### Calculated work function and density of states near the Fermi level for a set of films that contain scandium

We report work function and density of states near the Fermi level of 6 films that contain scandium, all computed with LDA using GPAW. The underlying crystal structures were obtained by relaxation with r2SCAN.

| crystal | crystal structure | film | work function (eV) | DOS within 0.2 eV of the Fermi level (states/eV per atom) |
|---|---|---|---|---|
| ScH2(110) | fluorite | 5.0 Å | 2.713 | 0.441 |
| ScAuSi(11-20) | P-6m2 | 8.4 Å | 4.527 | 0.564 |
| Sc5GeTe4(100) | I4/m | 18.2 Å | 3.552 | 0.608 |
| ScS(110) | rock salt | 5.5 Å | 3.231 | 0.713 |
| ScZn(110) | CsCl type | 14.0 Å | 4.038 | 1.145 |
| Sc6As2S(110) | C2/m | 14.1 Å | 3.537 | 1.291 |

Among these crystals, ScAuSi(11-20) shows the largest work function and ScH2(110) the smallest, with 4.527 eV and 2.713 eV. No clear trend links the work function to the density of states near the Fermi level for these crystals. For Sc5GeTe4(100) and Sc6As2S(110), the work functions are close (3.552 eV, 3.537 eV), the densities of states near the Fermi level distinctly apart (0.608 states/eV per atom, 1.291 states/eV per atom).